The table lists the mean nearest-neighbour distance and formation energy of 10 crystals of space group P-62m that contain silver, calculated with PBEsol in VASP.

| crystal | mean nearest-neighbour distance (Å) | formation energy (eV/atom) |
|---|---|---|
| K5AgSe3 | 2.956 | −0.83 |
| K5AgS3 | 2.854 | −0.82 |
| Ca3Ag3Sb2As | 2.869 | −0.73 |
| ScAgGe | 2.682 | −0.63 |
| LuAgSi | 2.702 | −0.63 |
| ScAgSn | 2.816 | −0.53 |
| Cr3Ag2TeS6 | 2.348 | −0.51 |
| CaAgGe | 2.819 | −0.46 |
| ZnNiAg | 2.465 | 0.10 |
| MnAgP | 2.482 | 0.18 |

At 2.956 Å, the mean nearest-neighbour distance of K5AgSe3 is the largest in the table. That of Cr3Ag2TeS6, 2.348 Å, is the smallest. The formation energy tends to fall as the mean nearest-neighbour distance rises. The tendency does not hold for CaAgGe and ScAgGe. Although CaAgGe has the larger mean nearest-neighbour distance of the two (2.819 Å, 2.682 Å), its formation energy of −0.46 eV/atom is higher than the −0.63 eV/atom of ScAgGe.